The table gives calculated values of the maximum atomic spin moment and maximum gap near the Fermi level for 7 point defects in crystals that contain iodine. The calculations were done in SIESTA 5.4.2 with LDA. For the relaxation of the crystal structures, PBEsol was used, a different method from the one behind these values.

| crystal | crystal structure | defect | max. spin moment of an atom (μB) | max. gap near the Fermi level (eV) |
|---|---|---|---|---|
| Rb2ICl | P4/mmm | Te-doped, cell of 32 atoms | 0.7 | 2.534 |
| K2PtI6 | P4/mnc | Te-doped, cell of 36 atoms | 0.6 | 0.292 |
| MgI2 | – | Mg vacancy, sheet, cell of 35 atoms | 0.2 | 3.451 |
| KI | Immm | S-doped, −2.25% biaxial strain in the (110) plane, cell of 32 atoms | 0.8 | 3.446 |
| Cs2Mg2I3Br3 | P-6m2 | Cu-doped, cell of 30 atoms | 0.3 | 2.882 |
| Ag5IO6 | R-3c | O interstitial, cell of 25 atoms | 0.6 | 0.289 |
| Rb2IBrO6 | R3m | 16.7% N | 0.8 | 2.068 |

Knowing the maximum atomic spin moment of a crystal here does not say much about its maximum gap near the Fermi level.